The following table gives band gap and effective electron mass for 13 crystals that contain germanium, as calculated by GPAW at the LDA level. Before the property calculations, each structure was relaxed with r2SCAN+rVV10. Mean atomic masses are obtained from the formulas and are independent of the calculations. Band gaps calculated with LDA are usually smaller than measured ones.

\begin{tabular}{lrrr}
\hline
crystal & band gap (eV) & electron mass (mₑ) & mean atomic mass (u) \\
\hline
Ge4TeSe2S (Pm) & 0.693 & 0.326 & 76.02 \\
Ge3SnO6 (R3) & 2.761 & 1.169 & 43.26 \\
Ge2BiSbTe5 (P3m1) & 0.471 & 0.092 & 123.78 \\
Sc2Ge2S5 (P-3m1) & 0.860 & 0.346 & 43.94 \\
MgZrGe2O5 (P3m1) & 0.928 & 0.701 & 37.86 \\
Ge3SnTeSe3 (Pm) & 0.493 & 0.419 & 87.64 \\
GeSn3Se4 (Cmc2\_1) & 0.647 & 0.228 & 93.08 \\
In2Ge2S5 (P-3m1) & 0.380 & 0.289 & 59.47 \\
Ge4Se3S (Cc) & 0.855 & 0.256 & 69.94 \\
Ge2Bi2Se5 (P-3m1) & 0.327 & 0.143 & 106.45 \\
Ge5Sn3Se8 (Cm) & 0.669 & 0.277 & 84.44 \\
CdGeO2 (P4mm) & 0.407 & 0.432 & 54.26 \\
GeICl (Pnma) & 2.293 & 0.401 & 78.33 \\
\hline
\end{tabular}

Among the crystals listed, effective electron mass is largest for Ge3SnO6 and smallest for Ge2BiSbTe5, with 1.169 mₑ and 0.092 mₑ respectively. Crystals with a higher mean atomic mass tend to have a smaller effective electron mass.

One exception: mean atomic mass is 87.64 u for Ge3SnTeSe3 and 59.47 u for In2Ge2S5, while effective electron mass is 0.419 mₑ for Ge3SnTeSe3 and 0.289 mₑ for In2Ge2S5, so the effective electron mass of Ge3SnTeSe3 is larger despite its higher mean atomic mass. For Ge3SnO6 and Sc2Ge2S5, mean atomic mass is nearly the same, 43.26 u and 43.94 u. Effective electron mass, at 1.169 mₑ and 0.346 mₑ, is clearly different. Mean effective electron mass: 0.767 mₑ for the 3 crystals that contain oxygen, 0.278 mₑ for the rest.